Using GPAW and PBE+D3(BJ), we determined the ionisation energy, energy above the bulk and effective hole mass of 14 sheets that contain sulfur. The table summarizes these results.

| crystal | form | ionisation energy (eV) | energy above the bulk (J/m²) | hole mass (mₑ) |
|---|---|---|---|---|
| Hf2SnS6 | 2 layers | 6.534 | 0.37 | 0.44 |
| ZrHfS4 | single layer | 6.369 | 0.40 | 0.25 |
| Hf2SeS3 | single layer | 5.968 | 0.39 | 0.22 |
| InS | 4 layers | 5.874 | 0.30 | 2.65 |
| MnS2 | single layer | 5.820 | 0.44 | 1.85 |
| ZrSeS | 3 layers | 5.762 | 0.46 | 0.21 |
| W3MoS8 | single layer | 5.753 | 0.54 | 0.46 |
| GeS2 | 3 layers | 5.626 | 0.32 | 0.70 |
| W2MoSe2S4 | single layer | 5.519 | 0.55 | 0.52 |
| PtS2 | 2 layers | 5.516 | 0.62 | 0.49 |
| As4Se3S3 | single layer | 5.274 | 0.45 | 0.42 |
| MoS2 | 4 layers | 5.272 | 0.55 | 0.70 |
| WMoS4 | 3 layers | 5.246 | 0.56 | 0.74 |
| CaBiS2F | 2 layers | 4.899 | 0.66 | 0.09 |

The highest ionisation energy in the table was found for Hf2SnS6, at 6.534 eV, and the lowest for CaBiS2F, at 4.899 eV. The energy above the bulk tended to fall as the ionisation energy rose. The comparison of ZrHfS4 with GeS2 ran counter to this: an ionisation energy of 6.369 eV against 5.626 eV came with an energy above the bulk of 0.40 J/m² against 0.32 J/m², so the energy above the bulk of ZrHfS4 was higher. The mean ionisation energy was 6.290 eV among the 3 crystals that contain hafnium and 5.506 eV among the others.